Formation energy and minimum direct gap of crystals that contain germanium

Calculated formation energy and minimum direct gap are given for 8 crystals that contain germanium. The calculations were done with PBEsol in GPAW. No calculation gives the mean atomic mass. It is read from the formula.

\begin{tabular}{lrrr}
\hline
crystal & formation energy (eV/atom) & minimum direct gap (eV) & mean atomic mass (u) \\
\hline
Ge5Te3S2 (Cm) & -0.162 & 0.413 & 81.01 \\
Ge4Sn2Te3Se3 (Cm) & -0.214 & 0.217 & 95.64 \\
GeSnTeS (R3m) & -0.266 & 0.192 & 87.75 \\
ZrSiGeN4 (Pm) & -0.768 & 2.069 & 35.42 \\
GePbH2O4 (I-42d) & -1.350 & 3.981 & 43.23 \\
Cd4SiGeO8 (P3m1) & -1.553 & 1.032 & 48.45 \\
GeSiO3 (Amm2) & -1.907 & 2.742 & 29.74 \\
Hf3GeO8 (C2/m) & -3.017 & 2.374 & 61.34 \\
\hline
\end{tabular}

The formation energy ranges from -3.017 eV/atom for Hf3GeO8 to -0.162 eV/atom for Ge5Te3S2. In most cases, a higher formation energy goes with a smaller minimum direct gap. Exceptions may occur. One exception is Ge5Te3S2 compared with GeSnTeS: Ge5Te3S2 has the higher formation energy of the two (-0.162 eV/atom against -0.266 eV/atom), yet its minimum direct gap is larger (0.413 eV against 0.192 eV). If only the 4 crystals that contain oxygen are taken, the mean formation energy is -1.957 eV/atom. For the others, the mean is -0.353 eV/atom.